The data set covers 21 films with (11-20) faces. For each of them the surface energy and band gap were calculated in VASP with PBEsol, and the results are listed in the table.

| crystal | crystal structure | film | surface energy (J/m²) | band gap (eV) |
|---|---|---|---|---|
| RhRu(11-20) | WC type | 8.1 Å | 3.395 | 0.000 |
| TiTaWC3(11-20) | P3m1 | 6.2 Å | 3.361 | 0.000 |
| FeNi(11-20) | WC type | 7.4 Å | 2.617 | 0.000 |
| ScBC(11-20) | P6_3/mmc | 5.8 Å | 2.529 | 0.000 |
| ZrTi2(11-20) | P-6m2 | 4.7 Å | 1.834 | 0.000 |
| MgSiN2(11-20) | P3m1 | 4.6 Å | 1.377 | 1.531 |
| NaMoO2(11-20) | R-3m | 7.1 Å | 1.292 | 0.000 |
| CoCuSn2(11-20) | P-3m1 | 4.0 Å | 1.262 | 0.000 |
| PtTeSe(11-20) | P3m1 | 7.8 Å | 0.998 | 0.000 |
| KLiNb2Se4(11-20) | P-3m1 | 5.3 Å | 0.936 | 0.000 |
| Al2InPN2(11-20) | P3m1 | 6.9 Å | 0.878 | 0.515 |
| GaIn2AsP2(11-20) | P3m1 | 6.2 Å | 0.654 | 0.451 |
| SnC(11-20) | R-3m | 7.1 Å | 0.541 | 0.000 |
| Bi4Te3(11-20) | R-3m | 6.7 Å | 0.461 | 0.000 |
| AlGaIn2Sb4(11-20) | P3m1 | 6.7 Å | 0.446 | 0.527 |
| In2SbN(11-20) | R3m | 5.8 Å | 0.390 | 0.000 |
| HfTeO(11-20) | P3m1 | 3.5 Å | 0.376 | 2.088 |
| Cd2SeS(11-20) | R3m | 8.4 Å | 0.355 | 1.510 |
| MgCdTeS(11-20) | R3m | 4.3 Å | 0.286 | 2.553 |
| MgCd3Te2S2(11-20) | R3m | 8.7 Å | 0.277 | 1.550 |
| Zn2CdTe2Se(11-20) | P3m1 | 4.3 Å | 0.215 | 2.268 |

Looking at the surface energy and the band gap side by side, one tends to fall as the other rises: a higher surface energy mostly comes with a smaller band gap. An example that runs the other way is MgSiN2(11-20), whose surface energy of 1.377 J/m² is higher than the 0.390 J/m² of In2SbN(11-20), while its band gap, 1.531 eV, is larger than the 0.000 eV found for In2SbN(11-20). Among the crystals listed, the highest surface energy belongs to RhRu(11-20) (3.395 J/m²) and the lowest surface energy to Zn2CdTe2Se(11-20) (0.215 J/m²). For the 3 crystals that contain carbon, the mean surface energy comes to 2.144 J/m², against 1.003 J/m² for the other entries.